For 9 single layers that contain sulfur, the net spin moment per atom, electron affinity and mean nearest-neighbour distance were calculated with PBE, using GPAW 26.7.0, and the results are collected in the table.

| crystal | net moment per atom (μB) | electron affinity (eV) | mean nearest-neighbour distance (Å) |
|---|---|---|---|
| NiPS3 | 0.4 | 5.2 | 2.1412 |
| MnPS3 | 1.0 | 5.2 | 2.1652 |
| CrSiTeS2 | 0.6 | 4.6 | 2.2963 |
| CrCoS2Br2 | 0.5 | 5.6 | 2.3598 |
| Re2WS6 | 0.1 | 4.3 | 2.4095 |
| CrPS4 | 0.5 | 5.0 | 2.1206 |
| CrSiS3 | 0.6 | 4.9 | 2.2256 |
| MnBi2S4 | 0.7 | 4.8 | 2.6848 |
| VS2 | 0.3 | 5.9 | 2.3699 |

Between the net spin moment per atom and the mean nearest-neighbour distance, no consistent trend can be seen here.